The following table reports calculated band gaps for 16 crystals that contain oxygen, obtained with HSE06 in VASP. The structures entering the calculations were taken from an earlier relaxation with r2SCAN. The mean atomic mass is included for reference and is fixed by the formula, independent of the calculations.

```
crystal              mean atomic mass (u)  band gap (eV)
CO2 (C2/c)                           14.7            9.2
HfSi2GeO8 (Pmmm)                     36.3            3.6
Nb3VO8 (Cmmm)                        38.1            0.0
KAs4ClO6 (P6/mmm)                    39.2            4.7
TiRuO3 (R3c)                         39.4            1.4
ScInO3 (P6_3/mmc)                    41.6            3.5
TiSnO3 (Imma)                        42.9            1.5
SrCaZrSnO6 (F-43m)                   43.4            5.5
SrPd2O6 (P-31m)                      44.1            0.0
Sr3Zr2RuO9 (P4/mmm)                  46.0            0.0
ScTaO4 (P2_1)                        48.3            4.7
HfTiO4 (P2_12_12)                    48.4            4.3
LaAl2BiO6 (P4/mmm)                   49.8            4.3
W3SeO12 (R-3)                        51.4            3.2
BaHf2PbO6 (Pmm2)                     79.8            4.9
Bi2O3 (P-4b2)                        93.2            1.4
```

The band gap does not follow the mean atomic mass in any clear way across the table. A comparison of SrCaZrSnO6 and SrPd2O6 reveals a clear difference in band gap (5.5 eV and 0.0 eV) despite nearly equal values of the mean atomic mass (43.4 u and 44.1 u).